Point defects in crystals that contain platinum: calculated distance to the site's neighbours and change in volume per atom

Below are distance to the site's neighbours and change in volume per atom of 16 point defects in crystals that contain platinum. They come from SevenNet-0 calculations run in SevenNet 0.13.0.

| crystal | crystal structure | defect | mean distance to neighbours (Å) | change in volume (%) |
|---|---|---|---|---|
| Al4CoNiPt2 | Amm2 | 25% Cu, +1.5% biaxial strain in the (001) plane | 2.75 | -0.9 |
| MgIn3Pt2 | R3m | Cu-doped, cell of 24 atoms | 2.77 | -0.6 |
| ZnPt5P | P4/mmm | C-doped, cell of 28 atoms | 2.47 | -0.6 |
| Co2NiPt | Pmmm | 12.5% Zn | 2.58 | -0.5 |
| NiPt3 | Cu3Au type | 4.17% Zn | 2.72 | -0.5 |
| Co13Pt3 | P-6m2 | Ga-doped, cell of 48 atoms | 2.59 | -0.4 |
| NiPtSi | half-Heusler | Pd-doped, cell of 24 atoms | 2.41 | -0.1 |
| Al3NiPtRh | P4mm | 8.33% Fe | 2.80 | 0.5 |
| MgPt5P | P4/mmm | Ag-doped, cell of 28 atoms | 2.86 | 0.6 |
| PdPtSi | half-Heusler | Ag-doped, cell of 24 atoms | 2.55 | 0.9 |
| Fe2Ni2PdPt3 | Cmmm | 16.7% Au | 2.69 | 1.2 |
| AlCuPt2 | P4/mmm | 25% Sn | 2.82 | 3.4 |
| Al4Ni3Pt | P4/mmm | Ga-doped, cell of 32 atoms | 2.64 | 3.5 |
| PtSi | Pnma | 12.5% Zr | 2.87 | 3.5 |
| FeNiPt2 | P4/mmm | 25% Al | 2.71 | 4.0 |
| NiCu9Pt2 | P4/mmm | 11.1% Au | 2.66 | 4.7 |

The distance to the site's neighbours ranges from 2.41 Å for Pd-doped NiPtSi to 2.87 Å for PtSi with 12.5% Zr. Knowing the distance to the site's neighbours of a crystal here says little about its change in volume per atom. The distance to the site's neighbours hardly separates Ag-doped MgPt5P (2.86 Å) from PtSi with 12.5% Zr (2.87 Å). The change in volume per atom does, at 0.6 % and 3.5 %.